# Band gap and electron affinity of films that contain oxygen

We calculated the band gap and electron affinity of 13 films that contain oxygen with r2SCAN, using VASP. The results are listed below. All structures had been relaxed beforehand with PBE.

```
crystal         crystal structure                    film  band gap (eV)  electron affinity (eV)
CsClO3(100)                Pmn2_1                  13.1 Å           5.78                     0.8
HfO2(100)                       –  10 Å, O at the surface           4.59                     2.8
MgHf2O5(001)                 Cmcm                  10.5 Å           4.15                     1.5
LiTaO3(11-20)                 R3c                   7.8 Å           3.45                     3.9
TiO2(010)                    Pnma                   9.4 Å           3.34                     4.3
HfSnO4(100)               P-42_1m                   9.7 Å           2.87                     5.4
PbSb2O6(11-20)              P-31m                  10.8 Å           2.72                     4.8
NaSbO3(10-11)                 R-3                   9.0 Å           2.34                     4.3
TaNO(001)                  P2_1/c                  10.3 Å           2.17                     5.0
HfSn3O8(010)                 Cmmm                   6.9 Å           2.14                     5.9
SnO2(110)                   I-42d                   8.3 Å           1.95                     6.5
ZnO(001)                rock salt                  13.0 Å           1.23                     4.2
HfTa2O6(10-10)              P-3m1                   6.3 Å           0.19                     4.8
```

There is a tendency for the electron affinity to be smaller when the band gap is larger. The tendency does not hold for HfSnO4(100) and ZnO(001). Although HfSnO4(100) has a larger band gap (2.87 eV against 1.23 eV), its electron affinity of 5.4 eV is larger than the 4.2 eV of ZnO(001). CsClO3(100) has the largest band gap in the table, 5.78 eV, and HfTa2O6(10-10) has the smallest band gap, 0.19 eV.